### Computed effective hole mass and band gap for crystals of space group P2_1/m

What follows are the calculated effective hole mass and band gap of 14 crystals of space group P2_1/m. The method was rev-vdW-DF2, and the program was VASP 6.6.1. The calculations did not produce the mean atomic mass. It follows from the formula of each crystal.

```
crystal    hole mass (mₑ)  mean atomic mass (u)  band gap (eV)
Ge4Te2SeS           0.143                 82.09            0.4
Ge3SnSe4            0.170                 81.56            0.5
PbSnS2              0.326                 97.51            0.9
GeSnTeSe            0.346                 99.48            0.4
Sn2SeS              0.381                 87.11            0.6
PtSnSe2S2           0.430                 89.31            0.3
GeSnS2              0.462                 63.86            0.8
Tl4O3               0.653                123.65            0.7
HfS3                0.663                 68.67            1.0
Mo2SeS3             0.865                 61.18            0.8
TlGeF3              1.253                 66.80            3.3
ZnSnO2              1.386                 54.02            1.1
WMoTe3Se            1.723                123.59            0.7
CrMoO6              1.987                 30.49            1.3
```

The band gap spans a range from 0.3 eV for PtSnSe2S2 to 3.3 eV for TlGeF3. There is a clear tendency here. The band gap is usually larger when the effective hole mass is larger. WMoTe3Se and HfS3 break the pattern. The effective hole mass of WMoTe3Se, 1.723 mₑ, is larger than the 0.663 mₑ of HfS3. Even so, its band gap is smaller: 0.7 eV against 1.0 eV. Among the crystals, 7 contain selenium. Their mean band gap is 0.5 eV, compared with 1.3 eV for the others.